### Crystals that contain gallium and their bulk modulus, volume per atom and density

Below are 12 crystals that contain gallium with their bulk modulus, volume per atom and density. The values come from calculations with PBEsol, run in Quantum ESPRESSO.

| crystal | structure | bulk modulus (GPa) | volume per atom (Å³) | density (g/cm³) |
|---|---|---|---|---|
| VGaFe2 | Heusler | 249 | 11.22 | 8.598 |
| Sc3GaN4 | I4/mmm | 211 | 10.79 | 5.011 |
| AlGa2N3 | I-4m2 | 194 | 11.08 | 5.208 |
| GaN | P4_2/mnm | 177 | 11.92 | 5.833 |
| MgGa2GeN4 | I-4 | 173 | 11.54 | 5.261 |
| GaHO2 | Pmn2_1 | 163 | 7.82 | 5.456 |
| Sr2GaBiO6 | Fm-3m | 141 | 13.09 | 6.976 |
| LiGa2Pt | Heusler | 120 | 14.07 | 10.077 |
| AlGa2AsP2 | I-4m2 | 80 | 21.02 | 3.993 |
| Al2GaSb3 | P3m1 | 53 | 28.90 | 4.683 |
| SrGaGeH | P3m1 | 52 | 18.53 | 5.176 |
| AlGaBi2 | I-42d | 42 | 31.91 | 6.695 |

In this table, the bulk modulus does not follow the density in any clear way. These calculations do not show whether all of these crystals can be made. Some exist only on paper.